Calculated formation energy and net spin moment per atom for crystals of space group Cm

Below are formation energy and net spin moment per atom of 7 crystals of space group Cm. None of the values is measured. They were computed in VASP with PBE. The mean atomic mass is not a calculated result. It follows from the formula.

```json
[
  {"crystal": "Ti3VO8", "formation energy (eV/atom)": -2.873, "mean atomic mass (u)": 26.9, "net moment per atom (μB)": 0.083},
  {"crystal": "ZnCdNi2O4", "formation energy (eV/atom)": -0.788, "mean atomic mass (u)": 44.9, "net moment per atom (μB)": 0.500},
  {"crystal": "YAl5Fe2Cu5", "formation energy (eV/atom)": -0.235, "mean atomic mass (u)": 50.2, "net moment per atom (μB)": 0.000},
  {"crystal": "MnZnPI", "formation energy (eV/atom)": -0.163, "mean atomic mass (u)": 69.5, "net moment per atom (μB)": 0.000},
  {"crystal": "V5Ga18Ni3", "formation energy (eV/atom)": -0.111, "mean atomic mass (u)": 64.8, "net moment per atom (μB)": 0.045},
  {"crystal": "Mg15V11InPb2", "formation energy (eV/atom)": 0.321, "mean atomic mass (u)": 50.1, "net moment per atom (μB)": 0.327},
  {"crystal": "Li3Mn14Ag", "formation energy (eV/atom)": 0.346, "mean atomic mass (u)": 49.9, "net moment per atom (μB)": 0.447}
]
```

The net spin moment per atom and the mean atomic mass tend to move in opposite directions. Crystals with a larger net spin moment per atom mostly have a lower mean atomic mass. Li3Mn14Ag and Ti3VO8 form an exception. Li3Mn14Ag has a larger net spin moment per atom (0.447 μB against 0.083 μB). Its mean atomic mass is higher all the same (49.9 u against 26.9 u).